# Results for crystals of four elements: shear modulus and volume per atom

Using UPET at the PET-OMat-S level, we obtain the shear modulus and volume per atom of 18 crystals of four elements, listed in the table.

| crystal | structure | shear modulus (GPa) | volume per atom (Å³) |
|---|---|---|---|
| ScAl4Ga3N8 | R-3m | 149 | 9.33 |
| TiNb2CrN4 | P2/m | 99 | 10.10 |
| La2NiSiO6 | P4/mmm | 93 | 11.27 |
| In2Co6CN | Fm-3m | 84 | 11.33 |
| K2RuMoO6 | P4/mmm | 100 | 12.24 |
| Zr3HfC2N2 | Pmm2 | 156 | 12.50 |
| Y2Sc5InN8 | Pm | 121 | 12.52 |
| YSc3InN5 | Cmmm | 121 | 12.56 |
| NiPtRu6Si4 | Pm | 90 | 13.17 |
| MnFe2Ni2Pd3 | Amm2 | 61 | 13.39 |
| Ti2Ta2NiRu5 | P4mm | 92 | 14.79 |
| Al3Ga3Co2Pt2 | Pm | 62 | 15.15 |
| Ta2Mo8Si3Ge3 | C2 | 101 | 15.19 |
| Sr2Au3PdGe4 | I2_12_12_1 | 22 | 21.71 |
| InTlCu2Se4 | P222_1 | 19 | 25.96 |
| Ga3In3Sb2P4 | P3m1 | 27 | 26.63 |
| Ge2SnTe2Se | Cm | 16 | 28.47 |
| MgZn2HgTe4 | Cm | 17 | 32.53 |

- Among the crystals, MgZn2HgTe4 reaches the largest volume per atom with 32.53 Å³, while ScAl4Ga3N8 shows the smallest volume per atom with 9.33 Å³.
- The volume per atom and the shear modulus tend to run in opposite directions: where the volume per atom is larger, the shear modulus is usually lower.
- Ta2Mo8Si3Ge3 departs from this tendency. Its volume per atom is larger than that of In2Co6CN (15.19 Å³ against 11.33 Å³), but its shear modulus is higher (101 GPa against 84 GPa).
- Grouping the 6 crystals that contain nitrogen gives a mean volume per atom of 11.39 Å³. Outside this group the mean is 19.21 Å³.